This table gives the band gap and ionisation energy of 12 films with (001) faces. The values come from HSE06 calculations run in the unnamed plane-wave code. These calculations start from structures relaxed with PBE.

| crystal | crystal structure | film | band gap (eV) | ionisation energy (eV) |
|---|---|---|---|---|
| CO2(001) | P4_12_12 | 9.9 Å | 7.68 | 10.57 |
| Zr3HfO8(001) | Immm | 10.4 Å | 4.20 | 7.97 |
| RbBH4(001) | – | 10 Å, H at the surface | 6.72 | 7.43 |
| Rb3B3H8F4(001) | – | 10 Å, F at the surface | 6.67 | 7.43 |
| RbF(001) | rock salt | 17.2 Å | 6.51 | 7.07 |
| Mg3Zn2O5(001) | Immm | 15.1 Å | 2.74 | 6.51 |
| In2WO6(001) | P4_2/mnm | 4.8 Å | 2.32 | 6.03 |
| RbBiO2(001) | C2/c | 12.6 Å | 3.10 | 4.99 |
| Mg2ZnO3(001) | Immm | 4.5 Å | 1.75 | 4.74 |
| Rb3B3H8Cl4(001) | – | 10 Å, Cl at the surface | 2.41 | 4.63 |
| Si(001) | Ia-3 | 10.0 Å, H-capped | 0.95 | 4.62 |
| SrCaSi(001) | Pnma | 9.1 Å | 0.59 | 2.64 |

As a rule, a larger band gap comes with a higher ionisation energy. The trend is clear but not strict. RbBH4(001) and Zr3HfO8(001) go against this tendency. RbBH4(001) has the larger band gap of the two (6.72 eV against 4.20 eV). Yet its ionisation energy is lower (7.43 eV against 7.97 eV).